This table lists the Drude plasma energy, degree of spin polarisation near the Fermi level and c-axis product of resistivity and mean free path of 10 crystals of two elements, calculated with PBE in VASP. Unlike the other columns, the mean atomic mass is simply worked out from each formula.

```
crystal  structure  Drude plasma energy (eV)  degree of spin polarisation (%)  mean atomic mass (u)  c-axis product of resistivity and mean free path (×10⁻¹⁶ Ω m²)
VAu4          I4/m                     3.584                             65.8                167.76                                                            14.7
MnPt        P4/mmm                     5.848                             17.4                125.01                                                             7.1
Co2Ir       I4/mmm                     6.348                             11.8                103.36                                                             5.4
MnSb     NiAs type                     4.681                              6.5                 88.35                                                            10.8
CoRu2    CdI2 type                     7.813                              4.6                 87.02                                                             5.3
CoRh        P4/mmm                     7.234                             29.2                 80.92                                                             4.3
Fe3Pd        P-6m2                     5.426                             73.7                 68.49                                                            11.7
CoCu     NiAs type                     6.413                             66.5                 61.24                                                             8.6
FeNi          P3m1                     5.502                             60.9                 57.27                                                            12.0
FeS         P4/nmm                     4.493                             42.1                 43.95                                                           122.0
```

FeS comes out on top for c-axis product of resistivity and mean free path with 122.0 ×10⁻¹⁶ Ω m², while CoRh sits at the bottom with 4.3 ×10⁻¹⁶ Ω m². There is a general tendency here: the Drude plasma energy is mostly lower where the c-axis product of resistivity and mean free path is larger.

Not every pair fits. The c-axis product of resistivity and mean free path of FeNi is larger than that of MnSb (12.0 ×10⁻¹⁶ Ω m² against 10.8 ×10⁻¹⁶ Ω m²), and still the Drude plasma energy of FeNi is higher (5.502 eV against 4.681 eV). For the 3 crystals that contain iron, the mean c-axis product of resistivity and mean free path comes to 48.6 ×10⁻¹⁶ Ω m². The remaining crystals average 8.0 ×10⁻¹⁶ Ω m².